**Crystals that contain tellurium: calculated densities of states near the Fermi level**

For 10 crystals that contain tellurium, the densities of states near the Fermi level listed here were calculated with PBE, using GPAW. All structures had first been relaxed with LDA. Unlike the other columns, the mean atomic mass comes from the formula, not from the calculations.

| crystal | DOS within 0.2 eV of the Fermi level (states/eV per atom) | mean atomic mass (u) |
|---|---|---|
| VCoTe4 (Cmmm) | 0.956 | 103.4 |
| ScCoTeSe (P3m1) | 0.767 | 77.6 |
| WTeSe3O3 (Cmm2) | 0.604 | 74.5 |
| Ge2Pb2Te3Se3 (Cm) | 0.476 | 117.9 |
| ReMoTe2C2 (P2/m) | 0.473 | 93.6 |
| HgCdTe2 (P4/mmm) | 0.454 | 142.1 |
| Zn3SiTe (Pmmm) | 0.289 | 70.4 |
| Zn2SnTeSe2 (I4/mmm) | 0.256 | 89.2 |
| Zn3TeC (Pmmm) | 0.210 | 67.2 |
| Bi2TeO2 (I4/mmm) | 0.033 | 115.5 |

In this table the density of states near the Fermi level and the mean atomic mass show no clear relation. The 3 crystals that contain zinc have a mean density of states near the Fermi level of 0.252 states/eV per atom, the others one of 0.538 states/eV per atom. At the top of the range in density of states near the Fermi level stands VCoTe4 with 0.956 states/eV per atom, while Bi2TeO2, with 0.033 states/eV per atom, sits at the bottom.